### Notes on maximum gap near the Fermi level and maximum atomic spin moment of fluorine interstitials

Below are the maximum gap near the Fermi level and maximum atomic spin moment for 8 fluorine interstitials. All values are my own calculations, done with PBE in VASP. The structures were relaxed beforehand with PBEsol, not with the method used here.

| crystal | crystal structure | defect | max. gap near the Fermi level (eV) | max. spin moment of an atom (μB) |
|---|---|---|---|---|
| K2PtF6 | P-3m1 | F interstitial, cell of 28 atoms | 2.16 | 0.398 |
| ScAl2InO6 | R3 | F interstitial, cell of 41 atoms | 2.98 | 0.150 |
| Si3PbO8 | C2 | F interstitial, cell of 25 atoms | 3.35 | 0.489 |
| BeSO4 | I-4 | F interstitial, cell of 31 atoms | 6.60 | 0.190 |
| GaF3 | R-3c | F interstitial, cell of 33 atoms | 2.08 | 0.632 |
| SiO2 | P1 | F interstitial, cell of 25 atoms | 4.82 | 0.660 |
| ScNb2InO8 | P2 | F interstitial, cell of 25 atoms | 1.73 | 0.458 |
| SiGeO4 | P2_1 | F interstitial, cell of 25 atoms | 3.20 | 0.509 |

Of all entries, the F interstitial in BeSO4 comes out with the largest maximum gap near the Fermi level (6.60 eV). The smallest maximum gap near the Fermi level is that of the F interstitial in ScNb2InO8, at 1.73 eV. In this set, knowing the maximum gap near the Fermi level of a crystal tells me little about its maximum atomic spin moment.